### Net spin moments per atom of crystals that contain manganese

For 6 crystals that contain manganese, the table gives the net spin moments per atom as calculated with LDA+U using FLEUR. The crystal structures were relaxed with rev-vdW-DF2 beforehand. No calculation is needed for the mean atomic mass, which the formula fixes.

| crystal | structure | mean atomic mass (u) | net moment per atom (μB) |
|---|---|---|---|
| MnCl2 | C2/m | 41.95 | 0.0 |
| MnCl2 | fluorite | 41.95 | 1.7 |
| MnCl2 | CdI2 type | 41.95 | 1.7 |
| MnCdCl4 | C2/m | 51.52 | 0.8 |
| MnGeO3 | R-3 | 35.11 | 0.6 |
| MnSnCl6 | R3 | 48.29 | 0.6 |

No clear link between the net spin moment per atom and the mean atomic mass appears in these data.